# Films with (10-10) faces: surface energy relative to the bulk and H2, band gap and ionisation energy

Surface energy relative to the bulk and H2, band gap and ionisation energy, calculated with PBE in GPAW, for 6 films with (10-10) faces. Values are below.

```
crystal       crystal structure              film  surface energy against bulk and H2 (J/m²)  band gap (eV)  ionisation energy (eV)
C(10-10)               P6_3/mmc  13.1 Å, H-capped                                      -0.70            2.0                    2.90
Si3Sn(10-10)              P-3m1   7.0 Å, H-capped                                       0.11            0.6                    4.40
Ge(10-10)                   R-3   9.4 Å, H-capped                                       0.39            0.3                    4.49
GeSn(10-10)               P-3m1   3.8 Å, H-capped                                       0.28            0.4                    4.59
SiGe(10-10)                R-3m   6.9 Å, H-capped                                       0.34            1.4                    4.86
SiC(10-10)             wurtzite   5.4 Å, H-capped                                      -0.06            3.4                    5.06
```

Surface energy relative to the bulk and H2 runs from -0.70 J/m² for C(10-10) up to 0.39 J/m² for Ge(10-10). As band gap goes up, surface energy relative to the bulk and H2 mostly goes down. A few rows do not fit. SiGe(10-10) and Si3Sn(10-10) go against this. Band gap: 1.4 eV for SiGe(10-10), 0.6 eV for Si3Sn(10-10). Surface energy relative to the bulk and H2: 0.34 J/m² for SiGe(10-10), 0.11 J/m² for Si3Sn(10-10). So SiGe(10-10) has the larger band gap but the higher surface energy relative to the bulk and H2. Mean surface energy relative to the bulk and H2 for the 3 crystals that contain germanium: 0.34 J/m². For the rest: -0.22 J/m².